## Summary of volume per atom, transverse speed of sound and Poisson's ratio for crystals of space group P-3m1

Listed below are 7 crystals of space group P-3m1 together with their volume per atom, transverse speed of sound and Poisson's ratio. These values were obtained from PBEsol calculations in Quantum ESPRESSO.

| crystal | volume per atom (Å³) | transverse speed of sound (km/s) | Poisson's ratio |
|---|---|---|---|
| RbNa2 | 51.26 | 0.97 | 0.38 |
| Al2InNi3 | 12.91 | 2.87 | 0.32 |
| Al3NiCu2 | 12.40 | 3.24 | 0.32 |
| SrCa2P2 | 27.67 | 2.94 | 0.27 |
| Al3RhRu2 | 13.13 | 3.88 | 0.26 |
| Hf2TaC2N | 11.51 | 3.84 | 0.22 |
| MgB2C2 | 7.34 | 7.60 | 0.19 |

The largest volume per atom in the table belongs to RbNa2 (51.26 Å³). The smallest belongs to MgB2C2 (7.34 Å³). In general, crystals with a larger volume per atom have a lower transverse speed of sound, although the relation is not strict. One exception is Al3RhRu2, compared with Al3NiCu2. Although the volume per atom of Al3RhRu2 is larger (13.13 Å³ against 12.40 Å³), its transverse speed of sound (3.88 km/s) is higher than that of Al3NiCu2 (3.24 km/s).